For 18 crystals of four elements, the net spin moment per atom and band gap on the k-point mesh were obtained from PBE+U calculations in VASP and are collected in the following table. Gaps under 0.1 eV are given as zero.

| crystal | net moment per atom (μB) | gap on the k-point mesh (eV) |
|---|---|---|
| Tl2NiSi2O6 (Fdd2) | 0.182 | 3.10 |
| Ca5EuAg3Si5 (Cm) | 0.517 | 0.00 |
| SrNi2Bi2O8 (R-3) | 0.000 | 0.28 |
| Li2FeCoF7 (Imma) | 0.182 | 1.98 |
| Li4NiBiO6 (C2/c) | 0.083 | 0.77 |
| LiMnNiO4 (Imma) | 0.571 | 0.18 |
| CaMn4Cr3O12 (Im-3) | 1.200 | 0.00 |
| V2CoNi2O8 (Cmce) | 0.000 | 2.50 |
| KMn2Mo2O10 (C2/m) | 0.467 | 0.23 |
| Ba2CoRuO6 (P3m1) | 0.358 | 0.00 |
| RbNaCrO3 (Cmcm) | 0.333 | 0.92 |
| GdIr3SiB3 (P6_3/m) | 0.881 | 0.00 |
| Rb4Mn3CoF12 (I4/mmm) | 0.100 | 2.80 |
| MnCdFeO4 (Pnma) | 0.000 | 0.73 |
| VFe2As3O12 (Cmm2) | 0.111 | 0.20 |
| TlCoRhF6 (P4_2nm) | 0.333 | 0.99 |
| Ba2SrV2O8 (R3m) | 0.000 | 3.79 |
| LiFeAgO2 (C2/c) | 0.000 | 1.26 |

A larger net spin moment per atom is generally accompanied by a smaller band gap on the k-point mesh, although the trend is not strict. A deviation is observed for Tl2NiSi2O6 compared with SrNi2Bi2O8. Its net spin moment per atom is larger (0.182 μB against 0.000 μB), but its band gap on the k-point mesh (3.10 eV) is larger than that of SrNi2Bi2O8 (0.28 eV).